For each of 20 crystals that contain cadmium, the mean nearest-neighbour distance, transverse speed of sound and bulk modulus given in the table were obtained from SevenNet-l3i5 calculations carried out with SevenNet.

```
crystal              mean nearest-neighbour distance (Å)  transverse speed of sound (km/s)  bulk modulus (GPa)
Cd4SiGeO8 (P3m1)                                  1.9006                             1.964                  94
Lu2CdSiO6 (R-3)                                   1.9458                             2.615                 132
Mg2ZnCdSe4 (P4/mmm)                               2.7777                             2.404                  66
Mg2Cd2TeSe3 (Pmm2)                                2.6537                             1.831                  41
Mg4CdO5 (I4/mmm)                                  2.1080                             4.190                 151
Mg3CdCo2Te6 (Pm)                                  2.6661                             1.331                  34
MgZnCdCuO4 (Pm)                                   2.0111                             2.217                 102
Na4MgCdCl8 (P2/m)                                 2.6592                             1.990                  24
Zn2Cd3Te5 (R3m)                                   2.7706                             1.617                  37
MgCdPb2As4 (I-4)                                  2.6925                             1.484                  49
CdSnSeS (R3m)                                     2.8470                             1.772                  52
BeCd2Se2S (I-4m2)                                 2.4391                             1.991                  55
CdO (zinc blende)                                 2.2326                             1.785                 100
CdFe5O8 (F-43m)                                   2.0656                             2.807                 147
Cd4Te2SeS (P3m1)                                  2.7088                             1.528                  38
Zn2In2CdO6 (R3m)                                  2.0708                             2.438                 126
Mg3CdHg2Te6 (Pm)                                  2.8358                             1.467                  32
ThCdSe3 (Cmcm)                                    2.8537                             1.617                  66
Al2GaCd3Bi3Te3 (Cm)                               2.7753                             1.378                  35
Zn3Cd2Te3Se2 (Cm)                                 2.5984                             1.762                  44
```

On the whole, a larger mean nearest-neighbour distance is accompanied by a lower transverse speed of sound. One departure from the trend concerns Mg2ZnCdSe4 and Zn3Cd2Te3Se2. With 2.7777 Å against 2.5984 Å, Mg2ZnCdSe4 has the larger mean nearest-neighbour distance, but its transverse speed of sound (2.404 km/s) is higher than that of Zn3Cd2Te3Se2 (1.762 km/s). A further exception concerns CdSnSeS and Mg3CdCo2Te6: CdSnSeS has the larger mean nearest-neighbour distance (2.8470 Å against 2.6661 Å), yet its transverse speed of sound is higher than that of Mg3CdCo2Te6 (1.772 km/s against 1.331 km/s). With a mean nearest-neighbour distance of 2.8537 Å, ThCdSe3 stands at the top of the set. Cd4SiGeO8 stands at the bottom, with 1.9006 Å.